This table holds calculated values of the maximum atomic spin moment and mean nearest-neighbour distance for 7 crystals that contain zinc, obtained with PBEsol in VASP 6.6.1.

| crystal | max. spin moment of an atom (μB) | mean nearest-neighbour distance (Å) |
|---|---|---|
| ZnNi12Ge3 (Im-3m) | 0.1 | 2.488 |
| Mn6ZnGeC2 (P4/mmm) | 2.1 | 2.033 |
| Na2ZnFeAs2 (P-4m2) | 2.6 | 2.660 |
| MnZnSe2 (Cm) | 4.1 | 2.440 |
| Mn2ZnCu (P4/mmm) | 3.2 | 2.522 |
| CeZnSbO (P4/nmm) | 0.9 | 2.528 |
| MnZn13 (C2/m) | 1.6 | 2.535 |

The mean nearest-neighbour distance ranges from 2.033 Å for Mn6ZnGeC2 to 2.660 Å for Na2ZnFeAs2. The table shows no clear relation between the mean nearest-neighbour distance and the maximum atomic spin moment. Mn2ZnCu and CeZnSbO have nearly the same mean nearest-neighbour distance, 2.522 Å and 2.528 Å, but their maximum atomic spin moment differs clearly: 3.2 μB against 0.9 μB.